# A table of change in volume per atom and distance to the site's neighbours for point defects in crystals that contain carbon

Here we summarize PBEsol calculations in GPAW of the change in volume per atom and distance to the site's neighbours for 17 point defects in crystals that contain carbon.

```
crystal    crystal structure                                             defect  change in volume (%)  mean distance to neighbours (Å)
Nb2PC               P6_3/mmc                         Zr-doped, cell of 32 atoms                  0.80                             2.26
SiGe3C4                P-43m                         Sb-doped, cell of 32 atoms                  2.65                             2.10
K2PtC2                 P-3m1                                              25% B                  4.82                             1.42
HfC                   I4/mmm       25% P, +1% biaxial strain in the (001) plane                  4.08                             2.39
YB2C2                 P4/mbm                          S-doped, cell of 40 atoms                  2.33                             1.76
TiSiC2                P6_3mc                         Ga-doped, cell of 32 atoms                  0.81                             2.05
NbWC                  P4/nmm                         Ta-doped, cell of 24 atoms                 −0.04                             2.22
MoSi4C5                 P3m1                         Ga-doped, cell of 40 atoms                  1.07                             2.04
WMoC2                   Pmm2                                            12.5% P                  4.98                             2.30
VWC2                    Pmm2                                              25% B                  2.49                             2.17
ZrHfSeC                  R3m  14.3% P, −2.4% biaxial strain in the (0001) plane                 −0.83                             2.70
In2CS                    R3m                                           14.3% As                  4.30                             2.62
Si5GeC4                   Cm                          P-doped, cell of 30 atoms                 −0.58                             1.83
Ge5C                   I-4m2                         Ga-doped, cell of 30 atoms                  3.63                             2.54
ScTiC2                  R-3m                                             25% Hf                  0.07                             2.27
Hf8C5                   R-3m                                           12.5% Ta                 −1.80                             2.16
Ta2Nb2CN3                 Cm                                             25% Bi                  6.04                             2.41
```

The distance to the site's neighbours is largest for ZrHfSeC with 14.3% P, with 2.70 Å, and smallest for K2PtC2 with 25% B, with 1.42 Å. Knowing the distance to the site's neighbours of a crystal here tells you little about its change in volume per atom.